Worked example: density of states near the Fermi level and distance to the site's neighbours of point defects in crystals that contain strontium

In this exercise we look at 16 point defects in crystals that contain strontium. For each one, the density of states near the Fermi level and distance to the site's neighbours were calculated with r2SCAN, using VASP 6.6.1.

| crystal | crystal structure | defect | DOS within 0.4 eV of the Fermi level (states/eV per atom) | mean distance to neighbours (Å) |
|---|---|---|---|---|
| Sr2HfCrO6 | Fm-3m | Sc-doped, cell of 40 atoms | 0.18 | 2.024 |
| Sr2TiNbO6 | I4/m | Ba-doped, cell of 30 atoms | 0.22 | 2.845 |
| SrCu4As2 | R-3m | 12.5% Si | 0.23 | 2.697 |
| SrGa4 | I4/mmm | 12.5% Cd | 0.25 | 2.714 |
| SrNb2PbO6 | P4/mmm | N-doped, cell of 30 atoms | 0.25 | 2.037 |
| SrAg2Si2 | I4/mmm | 25% Cu | 0.31 | 2.501 |
| SrAlSi | P-6m2 | Ga-doped, cell of 24 atoms | 0.35 | 2.456 |
| SrGa2 | P6/mmm | La-doped, cell of 24 atoms | 0.38 | 3.404 |
| SrPdAs | P6_3/mmc | Cd-doped, cell of 24 atoms | 0.42 | 2.576 |
| SrGaAg2 | R-3m | 12.5% Ca | 0.44 | 3.504 |
| SrAl2 | cubic Laves | 25% Ba | 0.48 | 3.506 |
| SrAg2 | Imma | 25% La | 0.49 | 3.552 |
| SrPd2Ge2 | I4/mmm | Ba-doped, cell of 25 atoms | 0.52 | 3.474 |
| SrPt2 | cubic Laves | Y-doped, cell of 24 atoms | 0.55 | 3.235 |
| SrCd | CsCl type | Ba-doped, cell of 32 atoms | 0.71 | 3.565 |
| SrIr2 | cubic Laves | Cu-doped, cell of 24 atoms | 0.78 | 2.753 |

There is a clear tendency here: where the density of states near the Fermi level is higher, the distance to the site's neighbours is usually larger too. An exception appears with Ga-doped SrAlSi and Ba-doped Sr2TiNbO6. Although Ga-doped SrAlSi has the higher density of states near the Fermi level (0.35 states/eV per atom against 0.22 states/eV per atom), its distance to the site's neighbours of 2.456 Å is smaller than the 2.845 Å of Ba-doped Sr2TiNbO6. Here is one more exception to the tendency. Compare Cu-doped SrIr2 (density of states near the Fermi level: 0.78 states/eV per atom, distance to the site's neighbours: 2.753 Å) with SrGaAg2 with 12.5% Ca (density of states near the Fermi level: 0.44 states/eV per atom, distance to the site's neighbours: 3.504 Å). Of the two, Cu-doped SrIr2 has the higher density of states near the Fermi level, but its distance to the site's neighbours is smaller.